## Table of minimum direct gap and electronic permittivity, crystals of three elements

The table lists minimum direct gap and electronic permittivity for 15 crystals of three elements. All values were calculated with r2SCAN in the unnamed plane-wave code.

```
crystal            minimum direct gap (eV)  electronic relative permittivity
AlGaTe5 (I-4)                        1.732                              11.1
Lu3NbO7 (Pnma)                       3.243                               4.5
Ca2MgTe3 (Cc)                        3.288                               4.3
Al3As2P (I-4m2)                      2.193                               7.9
BaSr3O4 (Pm-3m)                      2.932                               3.6
ScIn3O6 (R3)                         2.893                               4.4
Tl2SiF6 (Fm-3m)                      5.373                               2.5
CaTiO3 (R-3)                         4.156                               4.4
LaCuO2 (R-3m)                        2.752                               4.6
PbIF (P4/nmm)                        2.428                               5.1
ZrSnO3 (R3m)                         3.202                               5.3
ThZr2O6 (C2/m)                       5.207                               4.2
Mg8Se3S5 (P3m1)                      3.383                               4.0
HfSnO4 (Pmma)                        3.685                               2.8
La2Si2O7 (P2_1/m)                    5.482                               3.1
```

La2Si2O7 has the largest minimum direct gap in the table, 5.482 eV. The smallest minimum direct gap belongs to AlGaTe5, with 1.732 eV. Crystals with a higher electronic permittivity mostly have a smaller minimum direct gap. CaTiO3 and BaSr3O4 break the trend. The electronic permittivity is higher for CaTiO3 (4.4) than for BaSr3O4 (3.6). The minimum direct gap is larger for CaTiO3 (4.156 eV) than for BaSr3O4 (2.932 eV).